For 13 crystals that contain silicon, the table gives the mean nearest-neighbour distance and formation energy as calculated with SevenNet-0 in SevenNet. The formula fixes the mean atomic mass, so no calculation enters it.

| crystal | mean nearest-neighbour distance (Å) | mean atomic mass (u) | formation energy (eV/atom) |
|---|---|---|---|
| YSi (rock salt) | 2.916 | 58.50 | −0.4278 |
| HfTiMo2Si8 (P2) | 2.565 | 53.58 | −0.5376 |
| Fe3Si (Cu3Au type) | 2.519 | 48.91 | −0.3408 |
| Pt4Si3Ge (P2_1/m) | 2.444 | 117.15 | −0.6420 |
| YFe2Si2 (I4/mmm) | 2.431 | 51.35 | −0.7320 |
| Ru4Si3Ge (R3) | 2.402 | 70.15 | −0.5877 |
| Si3Ge (Cmcm) | 2.382 | 39.22 | −0.0084 |
| Si5Sn2C (Cmm2) | 2.185 | 48.73 | 0.3117 |
| ZrHfTiSiO8 (P2) | 1.895 | 39.47 | −3.0724 |
| ZrHfSiGeO8 (I-4) | 1.799 | 41.54 | −2.8402 |
| TaAlSiGeO8 (I-4m2) | 1.743 | 36.39 | −2.4446 |
| ZrSiO4 (Pmma) | 1.742 | 30.55 | −2.9441 |
| TiSiO4 (R3m) | 1.680 | 23.32 | −2.9425 |

- Where the mean atomic mass is higher, the mean nearest-neighbour distance tends to be larger too.
- Ru4Si3Ge and Fe3Si break the tendency. The mean atomic mass is higher for Ru4Si3Ge (70.15 u, against 48.91 u), while the mean nearest-neighbour distance is smaller for Ru4Si3Ge (2.402 Å, against 2.519 Å).
- Another exception appears when we compare Pt4Si3Ge with YSi. Although Pt4Si3Ge shows the higher mean atomic mass (117.15 u against 58.50 u for YSi), its mean nearest-neighbour distance is smaller, with 2.444 Å against 2.916 Å.
- Of all entries, YSi shows the largest mean nearest-neighbour distance (2.916 Å), while TiSiO4 shows the smallest mean nearest-neighbour distance (1.680 Å).